## Films that contain scandium: band gap and ionisation energy

For 11 films that contain scandium, the band gap and ionisation energy were calculated with r2SCAN using the unnamed code. The results are given in the table. The structures used in these calculations had previously been relaxed with PBEsol.

```
crystal           crystal structure    film  band gap (eV)  ionisation energy (eV)
Y2Sc2Si3(11-20)               P-6m2   4.7 Å          0.170                     3.5
ScNiSb(110)            half-Heusler  19.2 Å          0.192                     3.9
ScGe2SbTe5(010)                  Cm  11.9 Å          0.902                     4.8
Sc2GaInN4(010)               P2_1/m   7.9 Å          0.964                     4.1
YScInN3(11-20)                 P3m1   8.3 Å          1.080                     3.6
ScZn2Te3H(11-20)              P-6m2   3.9 Å          1.107                     5.8
ScP(11-20)                 P6_3/mmc   3.7 Å          1.233                     5.5
ScZnInO4(11-20)                 R3m   5.1 Å          2.214                     5.6
ScInO3(11-20)                   R3c  10.8 Å          2.607                     6.9
ScZnAlO4(11-20)                 R3m   4.8 Å          3.445                     6.0
ScGaO3(11-20)                   R3c   5.2 Å          3.505                     6.8
```

ScInO3(11-20) has the highest ionisation energy of all entries, 6.9 eV, while Y2Sc2Si3(11-20) has the lowest ionisation energy, 3.5 eV. With some exceptions, the crystals with a higher ionisation energy are also those with a larger band gap. ScGe2SbTe5(010) and YScInN3(11-20) do not follow this trend. ScGe2SbTe5(010) has the higher ionisation energy (4.8 eV against 3.6 eV), but its band gap is smaller (0.902 eV against 1.080 eV). The 4 crystals that contain oxygen have a mean ionisation energy of 6.3 eV, compared with 4.5 eV for the others.